Below are 15 crystals of space group P4/nmm. For each one the table gives the net spin moment per atom and formation energy, as calculated with PBE in GPAW 26.7.0.

| crystal | net moment per atom (μB) | formation energy (eV/atom) |
|---|---|---|
| MnGeSn | 0.92 | 0.10 |
| InFeAsS | 0.78 | 0.04 |
| TiBrCl | 0.67 | -1.05 |
| CaMnSi | 0.65 | -0.36 |
| FeSbAsS | 0.48 | 0.17 |
| NaMnP | 0.46 | -0.45 |
| CaTiBePb2 | 0.28 | 0.01 |
| PdRuGe | 0.17 | -0.11 |
| BaFeSbF | 0.00 | -1.60 |
| MnCuAs | 0.00 | -0.05 |
| MnFeSb | 0.00 | 0.07 |
| BaMnGe | 0.00 | -0.30 |
| MnFeP | 0.00 | -0.50 |
| MnAuAs | 0.00 | 0.09 |
| MnFeAs | 0.00 | -0.15 |

In this table, formation energy and net spin moment per atom show no clear relation to each other.